We calculate the density, linear thermal expansion coefficient at 300 K and heat capacity at 300 K of 8 crystals of space group Fm-3m. We use PBEsol and run the calculations in VASP 6.6.1. The table below shows the results.

```
crystal	density (g/cm³)	linear thermal expansion at 300 K (×10⁻⁶/K)	isobaric heat capacity at 300 K (J/(K·mol of atoms))
Cr3Mo	8.546	6	23.0
Nb3W	11.370	6	24.5
NbVIr6	18.990	6	24.3
La6AlInN2	6.484	8	24.2
Sr6SnPbO2	5.492	16	24.3
K2MgZnF6	3.599	17	22.6
RbKMg2F6	3.667	19	22.3
Ba3Sr	3.683	20	26.1
```

As a rule, a larger linear thermal expansion coefficient at 300 K comes with a lower density. The rule is a tendency, not a law. An exception is Ba3Sr against K2MgZnF6. Its linear thermal expansion coefficient at 300 K is larger (20 ×10⁻⁶/K against 17 ×10⁻⁶/K), yet its density is higher (3.683 g/cm³ against 3.599 g/cm³). The density ranges from 3.599 g/cm³ for K2MgZnF6 to 18.990 g/cm³ for NbVIr6.